Below: mean nearest-neighbour distance, formation energy and density for 16 crystals of two elements, as calculated with LDA in VASP 6.6.1. With LDA, calculated volumes usually came out a little small and the densities correspondingly a little high.

| crystal | structure | mean nearest-neighbour distance (Å) | formation energy (eV/atom) | density (g/cm³) |
|---|---|---|---|---|
| TiAl | R-3m | 2.82 | -0.195 | 3.9 |
| GeB4 | R-3m | 1.84 | 0.302 | 4.1 |
| EuSi6 | Cmcm | 2.45 | -0.186 | 4.3 |
| SiSn | zinc blende | 2.59 | 0.154 | 4.6 |
| ThAl3 | P6_3/mmc | 2.83 | -0.391 | 6.4 |
| CoSi | Pnma | 2.24 | -0.664 | 6.5 |
| TiCu | P4/mmm | 2.62 | -0.070 | 7.0 |
| DyY | CsCl type | 3.36 | 0.111 | 7.1 |
| Al7Pt3 | Im-3m | 2.54 | -0.798 | 7.9 |
| PtS2 | CdI2 type | 2.38 | -0.546 | 8.6 |
| Cr5Mo3 | P4/mmm | 2.51 | 0.087 | 9.1 |
| Fe7Pd | Im-3m | 2.44 | 0.121 | 9.2 |
| PtSe2 | Pa-3 | 2.52 | -0.258 | 10.3 |
| Co5Mo3 | R32 | 2.32 | 0.037 | 10.3 |
| ZnPd | R-3m | 2.57 | -0.421 | 10.3 |
| PtMo | Pmma | 2.71 | -0.372 | 16.4 |

Of the crystals in the table, DyY had the largest mean nearest-neighbour distance (3.36 Å) and GeB4 the smallest mean nearest-neighbour distance (1.84 Å). Across these crystals, the mean nearest-neighbour distance showed no clear dependence on the formation energy.